**Results for point defects in crystals that contain selenium: change in volume per atom and distance to the site's neighbours**

For each of 9 point defects in crystals that contain selenium, the table gives change in volume per atom and distance to the site's neighbours. Values are results of HSE06 calculations carried out with the unnamed code.

| crystal | crystal structure | defect | change in volume (%) | mean distance to neighbours (Å) |
|---|---|---|---|---|
| BaAgSeF | P4/nmm | Sr-doped, cell of 32 atoms | −1.2 | 2.48 |
| SrYCuSe3 | Cmcm | 16.7% Pd | −0.1 | 2.58 |
| Ti5Se4 | I4/m | P-doped, cell of 27 atoms | −0.2 | 2.50 |
| CdAg2SnSeS3 | Cm | 8.33% Cl | 1.5 | 2.78 |
| BeSe | zinc blende | Au-doped, cell of 54 atoms | 1.7 | 2.50 |
| PbSe | rock salt | Nb-doped, cell of 54 atoms | −1.3 | 2.79 |
| CdAg2GeTe2Se2 | C2 | Pb-doped, cell of 32 atoms | 2.5 | 3.01 |
| In2Ni3Se2 | R-3m | Al-doped, cell of 28 atoms | 1.7 | 2.39 |
| Bi2SeO2 | I4/mmm | 12.5% Te | 1.2 | 3.57 |

In this table the distance to the site's neighbours is largest for Bi2SeO2 with 12.5% Te and smallest for Al-doped In2Ni3Se2, with values of 3.57 Å and 2.39 Å. In these data the distance to the site's neighbours is not a useful indicator of the change in volume per atom. Sr-doped BaAgSeF (distance to the site's neighbours 2.48 Å) and Au-doped BeSe (distance to the site's neighbours 2.50 Å) are nearly matched in distance to the site's neighbours. Their changes in volume per atom, −1.2 % and 1.7 %, are not.